Outward shift of the neighbours, maximum shift of a host atom and defect formation energy of nitrogen vacancies

The table below gives the outward shift of the neighbours, maximum shift of a host atom and defect formation energy of 12 nitrogen vacancies. I calculated all values with PET-OMat-S in UPET 0.3.1.

```
crystal,crystal structure,defect,mean outward shift of neighbours (Å),max. shift of a host atom (Å),defect formation energy (eV)
Ge3N4,P6_3/m,"N vacancy (site 2 of 2), cell of 27 atoms",-0.06,0.1,2.2
Nb3MoN4,P-6m2,"N vacancy (next to 6 Nb), cell of 31 atoms",-0.03,0.0,1.9
AlGaAsN,P3m1,"N vacancy, cell of 35 atoms",-0.10,0.7,1.5
Ca2BrN,R-3m,"N vacancy, cell of 27 atoms",0.13,0.1,3.3
ZrHf3C2N2,Pm,"N vacancy (next to 4 Hf and 2 Zr), cell of 31 atoms",0.06,0.1,3.4
ScAlInN3,P3m1,"N vacancy (next to 3 Al and 3 In), cell of 23 atoms",0.03,0.2,2.2
Al3PN2,Imm2,"N vacancy, cell of 29 atoms",0.03,0.1,4.3
Hf5CN4,R-3m,"N vacancy (site 1 of 2), cell of 29 atoms",0.06,0.1,3.4
ZrTiN2,R-3m,"N vacancy (next to 3 Ti and 3 Zr), cell of 31 atoms",0.06,0.1,2.9
GaN,wurtzite,"N vacancy, +4.5% biaxial strain in the (0001) plane, cell of 35 atoms",0.01,0.1,2.7
WMo3N4,P-3m1,"N vacancy (next to 3 Mo and 3 W), cell of 31 atoms",-0.02,0.1,1.0
Si2GeN4,R3m,"N vacancy (site 3 of 4), cell of 27 atoms",0.03,0.1,3.5
```

The defect formation energy is highest for the N vacancy in Al3PN2 and lowest for the N vacancy in WMo3N4, with values of 4.3 eV and 1.0 eV. The table shows a general trend of higher defect formation energies in crystals with larger outward shifts of the neighbours. The N vacancy in Ca2BrN does not fit this tendency: its outward shift of the neighbours is larger than that of the N vacancy in Al3PN2 (0.13 Å against 0.03 Å), yet its defect formation energy is lower (3.3 eV against 4.3 eV).

The energies listed are those of neutral defects, where atoms are exchanged with the pure elements.